Minimum direct gaps across crystals of space group R3c that contain oxygen

This entry collects minimum direct gaps of 12 crystals of space group R3c that contain oxygen. We calculated everything with r2SCAN, using VASP. The structures used here were relaxed with PBE first. The mean atomic mass doesn't depend on the calculations at all. It follows from the formula.

<table>
<tr><th>crystal</th><th>minimum direct gap (eV)</th><th>mean atomic mass (u)</th></tr>
<tr><td>BiFeO3</td><td>1.90</td><td>63</td></tr>
<tr><td>MgHfO3</td><td>5.87</td><td>50</td></tr>
<tr><td>LiTaO3</td><td>4.17</td><td>47</td></tr>
<tr><td>GaInO3</td><td>2.20</td><td>47</td></tr>
<tr><td>ZnSnO3</td><td>1.59</td><td>46</td></tr>
<tr><td>LaScO3</td><td>4.79</td><td>46</td></tr>
<tr><td>ScInO3</td><td>3.26</td><td>42</td></tr>
<tr><td>ZrMnO3</td><td>2.94</td><td>39</td></tr>
<tr><td>MnGeO3</td><td>0.47</td><td>35</td></tr>
<tr><td>MgZrO3</td><td>5.26</td><td>33</td></tr>
<tr><td>ScGaO3</td><td>4.30</td><td>33</td></tr>
<tr><td>ScAlO3</td><td>5.38</td><td>24</td></tr>
</table>

MgHfO3 comes out with the largest minimum direct gap, 5.87 eV. The smallest minimum direct gap belongs to MnGeO3, at 0.47 eV. Sorting by mean atomic mass leaves the minimum direct gap column without any clear trend. Where only one element changes down a group, the minimum direct gap goes down every time: ScAlO3 5.38 eV, ScGaO3 4.30 eV, ScInO3 3.26 eV.